# Calculated defect formation energy and gap between filled and empty levels of point defects in crystals that contain oxygen

Here we have 10 point defects in crystals that contain oxygen. For each one the table gives the defect formation energy and gap between filled and empty levels. These are calculated values, from PBEsol runs in VASP 6.6.1.

\begin{tabular}{lrrrr}
\hline
crystal & crystal structure & defect & defect formation energy (eV) & gap between filled and empty levels (eV) \\
\hline
Ti3VO8 & Cm & V interstitial, cell of 37 atoms & -0.277 & 0.000 \\
GeSnO4 & Pnc2 & Ge-on-Sn antisite, cell of 24 atoms & 0.197 & 1.026 \\
TiSi2O6 & C222 & Si-on-Ti antisite, cell of 36 atoms & 0.717 & 4.086 \\
GeO2 & Pbcn & O vacancy, cell of 23 atoms & 1.806 & 1.539 \\
AlInO3 & P6\_3/mmc & O interstitial, cell of 31 atoms & 1.992 & 2.379 \\
MgZn3O4 & Pm & Zn-on-Mg antisite, cell of 32 atoms & 2.469 & 1.109 \\
GaCuO2 & Pna2\_1 & O vacancy (site 1 of 2), cell of 31 atoms & 2.708 & 0.605 \\
TiSnO4 & Pmn2\_1 & O vacancy (next to 2 Sn and 1 Ti), cell of 23 atoms & 3.867 & 1.097 \\
K2TaNbO6 & P4/mmm & O interstitial, cell of 31 atoms & 4.554 & 0.326 \\
TiO2 & Imma & O interstitial, +3\% biaxial strain in the (100) plane, cell of 31 atoms & 5.676 & 2.402 \\
\hline
\end{tabular}

Now compare gap between filled and empty levels and defect formation energy. In this table there is no clear relation between them. Which crystal has the highest defect formation energy? It is the O interstitial in TiO2, at 5.676 eV. The lowest belongs to the V interstitial in Ti3VO8, at −0.277 eV. The gap between filled and empty levels of the O interstitial in AlInO3 is 2.379 eV. That of the O interstitial in TiO2 is 2.402 eV, almost the same. The defect formation energy values are 1.992 eV and 5.676 eV. These differ clearly.